# Crystals that contain silicon: density, formation energy and volume per atom

Each row holds one of 10 crystals that contain silicon, with its density, formation energy and volume per atom as calculated by PBEsol+D3 in GPAW.

\begin{tabular}{lrrr}
\hline
crystal & density (g/cm³) & formation energy (eV/atom) & volume per atom (Å³) \\
\hline
SiC3 (P-4m2) & 3.369 & 0.42 & 7.90 \\
Si2GeC (Pmm2) & 3.807 & 0.37 & 15.36 \\
SiGeC6 (P-4m2) & 4.370 & 0.63 & 8.21 \\
SiGe5Sn2 (P3m1) & 5.206 & 0.07 & 25.07 \\
CaAl2Si2 (P-3m1) & 2.454 & -0.33 & 20.33 \\
MgSiAs2 (P3m1) & 3.597 & -0.12 & 23.34 \\
Si3Ge2PbC2 (P3m1) & 5.510 & 0.54 & 17.36 \\
SiSe2 (Pa-3) & 5.474 & -0.10 & 18.81 \\
SiSe2 (CdI2 type) & 4.996 & -0.38 & 20.61 \\
Si3Ge2SnC2 (P3m1) & 4.614 & 0.40 & 16.74 \\
\hline
\end{tabular}

A larger volume per atom generally goes with a lower formation energy in this table. The tendency does not hold for SiGe5Sn2 and CaAl2Si2. Although SiGe5Sn2 has a larger volume per atom (25.07 Å³, against 20.33 Å³ for CaAl2Si2), its formation energy of 0.07 eV/atom is higher than the -0.33 eV/atom of CaAl2Si2. The volume per atom of Si3Ge2PbC2 (17.36 Å³) is larger than that of Si2GeC (15.36 Å³), and still the formation energy of Si3Ge2PbC2, 0.54 eV/atom, is higher than the 0.37 eV/atom of Si2GeC. This pair also runs against the tendency.